This table contains 9 crystals that contain tin with their minimum direct gap and mean nearest-neighbour distance, calculated with rVV10 in the unnamed code. Unlike the other columns, mean atomic mass does not come from the calculations but from the formula.

| crystal | structure | mean atomic mass (u) | minimum direct gap (eV) | mean nearest-neighbour distance (Å) |
|---|---|---|---|---|
| CdSn5S6 | Cmm2 | 75 | 0.446 | 2.6935 |
| ZnSnO2 | P2_1/m | 54 | 1.323 | 2.0513 |
| SrCaZrSnO6 | F-43m | 43 | 3.620 | 2.2281 |
| HfSn3S8 | P-3m1 | 66 | 0.462 | 2.6023 |
| Cd3Sn5O8 | Cm | 66 | 0.632 | 2.1517 |
| SnSeS | P3m1 | 77 | 0.724 | 2.6907 |
| SnBiSbS4 | R3m | 83 | 0.490 | 2.8174 |
| SnPbO2 | P4mm | 89 | 1.869 | 2.2807 |
| SnSO4 | Pnma | 36 | 3.864 | 1.6467 |

The largest value of minimum direct gap belongs to SnSO4 (3.864 eV), the smallest to CdSn5S6 (0.446 eV). Crystals with a larger mean nearest-neighbour distance tend to have a smaller minimum direct gap. SrCaZrSnO6 and ZnSnO2 do not follow this tendency. The mean nearest-neighbour distance of SrCaZrSnO6 is larger (2.2281 Å vs. 2.0513 Å), yet its minimum direct gap is larger than that of ZnSnO2 (3.620 eV vs. 1.323 eV). Mean minimum direct gap: 2.262 eV for the 5 crystals that contain oxygen, 0.530 eV for the rest.